The 8 crystals with the rock-salt structure in the table below were treated with PBEsol+D3(BJ)+ATM in GPAW 26.7.0, and their calculated density and lattice parameter a are listed.

```
crystal  density (g/cm³)   a (Å)
TiC                 5.11  4.2703
HfN                14.22  4.4801
HfC                13.08  4.5902
ZrC                 6.89  4.6346
SrO                 5.22  5.0908
ZrS                 6.13  5.1123
AgCl                6.08  5.3907
SnTe                6.89  6.1912
```

No clear relationship between the density and the lattice parameter a is apparent in this table. The series TiC 5.11 g/cm³, ZrC 6.89 g/cm³, HfC 13.08 g/cm³ differs only in one element, taken successively down a group, and the density rises monotonically along it.